The rows hold 11 films that contain tellurium. Their ionisation energy and band gap are calculated values, obtained with PBEsol in VASP.

```
crystal,crystal structure,film,ionisation energy (eV),band gap (eV)
Mg5Zn5Te4Se6(11-20),–,"10 Å, Te at the surface",5.75,2.21
BeCd4Te3Se2(010),Cm,6.5 Å,5.49,1.65
Cd3Te2Se(100),I-4m2,9.0 Å,5.34,1.28
ZnCdTe2(11-20),–,"9 Å, Te at the surface",5.27,1.59
CdAg2SiTe4(100),I-42m,6.3 Å,5.15,1.49
Pb4TeSeS2(100),C2/m,21.1 Å,5.13,0.53
Hg2TeSe(11-20),P3m1,11.2 Å,5.12,0.49
Pb5Te3Se2(11-20),R-3m,8.9 Å,4.74,0.83
Ge2Sb2Te5(110),P-1,10.1 Å,4.70,0.24
GeTe(100),–,"12 Å, Ge at the surface",4.25,0.45
Na2Te(311),antifluorite,8.7 Å,3.89,1.35
```

Where the ionisation energy is higher, the band gap is mostly larger too. Exceptions exist. Take Hg2TeSe(11-20): its ionisation energy, 5.12 eV, is higher than that of Na2Te(311), 3.89 eV. Yet its band gap, 0.49 eV, is smaller than that of Na2Te(311), 1.35 eV.